## Calculated density, formation energy and lattice parameter a for crystals of space group P3m1 that contain lead

This entry collects density, formation energy and lattice parameter a of 9 crystals of space group P3m1 that contain lead. We calculated everything with r2SCAN+rVV10, using VASP 6.6.1.

```
crystal      density (g/cm³)  formation energy (eV/atom)  a (Å)
GePbC2                 8.280                      0.9900   3.29
TaPbC2                10.224                      0.7976   3.45
Hf3Ge2Pb3C4            9.462                      0.4539   3.61
Ge2Sn3Pb3C4            7.588                      0.9346   3.66
SiGe3Pb2               6.539                      0.3230   4.26
ZnPbTeSe               5.993                     -0.4469   4.32
Ag2PbPI                7.324                     -0.1881   4.34
Ag2PbSbI               7.505                     -0.1598   4.59
MgPbTeSe               5.019                     -0.7240   4.64
```

Roughly speaking, lattice parameter a runs against formation energy: a higher formation energy mostly goes with a smaller lattice parameter a. Ag2PbSbI and ZnPbTeSe don't fit this. The formation energy of Ag2PbSbI is higher (-0.1598 eV/atom vs. -0.4469 eV/atom), but its lattice parameter a of 4.59 Å is larger than the 4.32 Å of ZnPbTeSe. The lattice parameter a of MgPbTeSe is largest in the table at 4.64 Å, while that of GePbC2 is smallest at 3.29 Å. Mean lattice parameter a: 3.50 Å for the 4 crystals that contain carbon, 4.43 Å for all others.